This table gives calculated values, not measured ones: the density, formation energy and volume per atom of 10 crystals of space group P-4m2, obtained with PBE in VASP 6.6.1. The calculations do not produce the mean atomic mass. It comes directly from the chemical formula.

```
crystal       density (g/cm³)  mean atomic mass (u)  formation energy (eV/atom)  volume per atom (Å³)
ReW6Mo                  17.74                173.15                        0.10                 16.21
Nb4Pt3P8                 8.55                 80.31                       -0.47                 15.60
TaInN2F2                 8.38                 60.30                       -1.26                 11.95
Sc2In2CdHgC4             6.44                 68.06                        0.81                 17.54
AlGa3Sb4                 5.00                 90.40                       -0.16                 30.05
Mg4ZnCdAs4               4.52                 57.47                       -0.38                 21.12
KCuTeN2                  4.29                 51.65                        0.69                 20.01
TiSiGe2                  3.88                 55.30                        0.35                 23.68
RbScNiN2                 3.82                 43.43                       -0.50                 18.86
K3NaSe2                  2.30                 49.70                       -1.06                 35.93
```

Ranking the crystals by volume per atom and by density gives broadly opposite orders, with a larger volume per atom usually meaning a lower density. The tendency does not hold between AlGa3Sb4 and RbScNiN2: the volume per atom is 30.05 Å³ for AlGa3Sb4 and 18.86 Å³ for RbScNiN2, but the density is 5.00 g/cm³ for AlGa3Sb4 and 3.82 g/cm³ for RbScNiN2, so AlGa3Sb4 has the higher density. AlGa3Sb4 has the larger volume per atom, yet it is denser than RbScNiN2. Its atoms are heavier on average, 90.40 u against 43.43 u, and since density is the mean atomic mass divided by the volume per atom, this accounts for the difference. The largest volume per atom belongs to K3NaSe2 (35.93 Å³), the smallest to TaInN2F2 (11.95 Å³).